Let's look at 10 crystals that contain ruthenium. We use GPAW with PBEsol to calculate their degree of spin polarisation near the Fermi level and maximum atomic spin moment, and the table sums them up. We work out the mean atomic mass from the formula, so it isn't a result of the calculations.

```
crystal             degree of spin polarisation (%)  max. spin moment of an atom (μB)  mean atomic mass (u)
BaCaRu2O6 (I-42m)                                13                              1.10                 47.55
Sr2RuSnO6 (C2/m)                                 99                              1.37                 49.10
HfCrRuN3 (I4mm)                                  59                              2.45                 62.26
CoRuBi2O6 (P4/mmm)                               41                              1.82                 67.40
Co3Ru (P6_3/mmc)                                 25                              0.94                 69.47
Co2Ru (C2/m)                                      3                              1.38                 72.98
HfRuPb2O6 (I4/m)                                 85                              1.35                 79.00
Co3Ni2IrRu2 (Pmmm)                                9                              1.57                 86.07
GaRu3 (Fm-3m)                                    13                              0.91                 93.23
CoAgPtRu (Pmmm)                                  28                              1.75                115.74
```

If we scan the maximum atomic spin moment column, HfCrRuN3 comes out on top and GaRu3 ends up at the bottom. We find no clear link between degree of spin polarisation near the Fermi level and maximum atomic spin moment across this table.